For 12 films that contain oxygen, we calculated the ionisation energy, electron affinity and minimum direct gap with optB88-vdW, using CP2K 2026.2. The results are collected in the following table. The crystal structures had been relaxed with PBEsol before these calculations.

\begin{tabular}{lrrrrr}
\hline
crystal & crystal structure & film & ionisation energy (eV) & electron affinity (eV) & minimum direct gap (eV) \\
\hline
Rh2O3(0001) & R-3c & 6.9 Å & 5.2 & 4.8 & 0.4 \\
HfTeO(11-20) & P3m1 & 5.3 Å & 5.4 & 4.3 & 1.3 \\
AlInO3(10-10) & P6\_3/mmc & 8.5 Å & 6.1 & 4.7 & 1.5 \\
Al2O3(010) & Pbcn & 4.8 Å & 6.6 & 4.2 & 2.4 \\
Bi2O3(001) & P-42\_1c & 5.5 Å & 6.7 & 4.3 & 2.6 \\
Li2SnO3(100) & Cmc2\_1 & 5.0 Å & 6.4 & 3.7 & 2.7 \\
TaAlO4(001) & – & 10 Å, O at the surface & 7.1 & 4.0 & 3.1 \\
Al2Si2O7(001) & C2/c & 4.4 Å & 6.5 & 2.7 & 3.8 \\
NbGaO4(001) & C2/m & 6.3 Å & 7.2 & 3.5 & 3.8 \\
HfTiO4(010) & P2\_1/m & 3.8 Å & 7.9 & 3.7 & 4.1 \\
ZrTiO4(100) & Pmn2\_1 & 5.8 Å & 7.7 & 3.6 & 4.1 \\
Li2CO3(001) & C2/c & 11.2 Å & 6.5 & 1.4 & 5.2 \\
\hline
\end{tabular}

- The ionisation energy is highest for HfTiO4(010) (7.9 eV) and lowest for Rh2O3(0001) (5.2 eV).
- In most cases, the crystal with the higher ionisation energy also has the larger minimum direct gap.
- TaAlO4(001) and Li2CO3(001) go against this tendency. With an ionisation energy of 7.1 eV, TaAlO4(001) is above Li2CO3(001) (6.5 eV), while the minimum direct gap of TaAlO4(001), 3.1 eV, is smaller than that of Li2CO3(001), 5.2 eV.